Using the unnamed code, we computed the basal-plane phonon-limited resistivity at 300 K, mean nearest-neighbour distance and density of states near the Fermi level of 6 crystals of space group R-3m that contain sulfur at the PBEsol level. The results are listed in the table.

| crystal | basal-plane phonon-limited resistivity at 300 K (μΩ cm) | mean nearest-neighbour distance (Å) | DOS within 0.2 eV of the Fermi level (states/eV per atom) |
|---|---|---|---|
| Sc2GeS | 30.67 | 2.642 | 0.3 |
| In2Ni3S2 | 27.32 | 2.299 | 0.5 |
| Ni3Sn2S2 | 34.61 | 2.315 | 0.5 |
| Sc2AsS | 19.10 | 2.634 | 0.4 |
| Sc2SeS | 28.55 | 2.588 | 0.5 |
| Rh3Sn2S2 | 180.33 | 2.431 | 0.6 |

With a density of states near the Fermi level of 0.6 states/eV per atom, Rh3Sn2S2 stands at the upper end of the range, while Sc2GeS, at 0.3 states/eV per atom, marks the lower end. For the majority of entries, a crystal whose mean nearest-neighbour distance is larger than that of another has a lower density of states near the Fermi level. This trend is not without exceptions. Rh3Sn2S2 has a larger mean nearest-neighbour distance than In2Ni3S2 (2.431 Å against 2.299 Å), yet its density of states near the Fermi level is higher (0.6 states/eV per atom against 0.5 states/eV per atom). The mean density of states near the Fermi level is 0.4 states/eV per atom among the 3 crystals that contain scandium and 0.5 states/eV per atom among the remaining ones.